Below are density and volume per atom of 9 crystals that contain silicon. We calculated them with UPET 0.3.1 at the PET-OMAD-S level. Mean atomic masses were not calculated. They were taken from the formulas.

| crystal | density (g/cm³) | volume per atom (Å³) | mean atomic mass (u) |
|---|---|---|---|
| ZrSiO4 (P-3m1) | 2.256 | 22.5 | 30.6 |
| Si2GeSn3N8 (Imm2) | 6.446 | 11.0 | 42.6 |
| Mg6SiSn2 (Immm) | 3.166 | 24.0 | 45.7 |
| BeAg2SiS4 (I-4) | 4.260 | 18.6 | 47.6 |
| ZrTiSi2 (Cmmm) | 5.107 | 15.9 | 48.8 |
| TiPdSi2 (P2_1/m) | 5.972 | 14.6 | 52.6 |
| Mo2Si3Ge (Aem2) | 7.070 | 13.7 | 58.1 |
| WSi2 (P6/mmm) | 9.710 | 13.7 | 80.0 |
| Co2Pt2Si3Ge (Pm) | 10.341 | 13.3 | 83.1 |

On the whole, the density is lower in crystals whose volume per atom is larger. Compare WSi2 (volume per atom 13.7 Å³, density 9.710 g/cm³) with Si2GeSn3N8 (volume per atom 11.0 Å³, density 6.446 g/cm³). Here the crystal with the larger volume per atom has the higher density. Why is WSi2 denser than Si2GeSn3N8 when it has more volume per atom? Its atoms are heavier on average. The mean atomic mass is 80.0 u for WSi2 and 42.6 u for Si2GeSn3N8. Since density is mass over volume per atom, that is the full explanation.